# Point defects in crystals that contain selenium and their distance to the site's neighbours and change in volume per atom

The table contains 9 point defects in crystals that contain selenium. For each crystal it shows the distance to the site's neighbours and change in volume per atom, calculated with SCAN in VASP 6.6.1.

```
crystal,crystal structure,defect,mean distance to neighbours (Å),change in volume (%)
Pb4Te3Se,P4/mmm,16.7% Sb,3.21,-1.139
GeSnSb2Te3Se2,Cm,25% Pb,3.10,1.558
Pb5Se4S,Immm,25% P,2.94,-3.697
Pb2SeS,R-3m,"Bi-doped, +1.5% biaxial strain in the (0001) plane, cell of 28 atoms",2.93,-0.242
CdHgSeS,P3m1,"Te-doped, cell of 36 atoms",2.75,0.948
Cd2SeS,P3m1,25% As,2.65,1.042
HgPt2Se3,P-3m1,25% Au,2.62,1.331
TlMo6Se8,R-3,"Br-doped, cell of 30 atoms",2.59,0.600
BeSe,zinc blende,"P-doped, cell of 54 atoms",2.13,-0.438
```

Among these crystals, the distance to the site's neighbours ranges from 2.13 Å for P-doped BeSe to 3.21 Å for Pb4Te3Se with 16.7% Sb. In this table, the distance to the site's neighbours and the change in volume per atom show no clear relation. Averaged over the 3 crystals that contain lead, the distance to the site's neighbours is 3.03 Å. Averaged over the rest, it is 2.64 Å.